Table of band gaps for crystals of three elements

Calculated with PBE in GPAW: band gaps for 10 crystals of three elements. Structures were relaxed beforehand with PBEsol. The mean atomic mass is fixed by the formula and is not a result of the runs.

| crystal | structure | band gap (eV) | mean atomic mass (u) |
|---|---|---|---|
| MgZnO2 | I-42d | 2.05 | 30.42 |
| GaAlN2 | P4/mmm | 1.12 | 31.18 |
| Sc2InN3 | I4/mmm | 0.53 | 41.13 |
| WSnO5 | Pmn2_1 | 0.78 | 54.65 |
| FeCoCu | P3m1 | 0.00 | 59.44 |
| CoCuPd | P-3m1 | 0.00 | 76.30 |
| MnCuSb | I-4m2 | 0.00 | 80.08 |
| TaNbTe8 | P422 | 0.00 | 129.47 |
| IrSbTe | Pca2_1 | 0.47 | 147.19 |
| Pt8Bi2Te | P4/mmm | 0.00 | 191.47 |

Crystals with a higher mean atomic mass mostly have a smaller band gap, with some exceptions. One exception: the mean atomic mass of IrSbTe is higher than that of FeCoCu, 147.19 u against 59.44 u, yet its band gap, 0.47 eV, is larger than 0.00 eV. Mean band gap: 0.00 eV for the 3 crystals that contain copper, 0.71 eV for the others.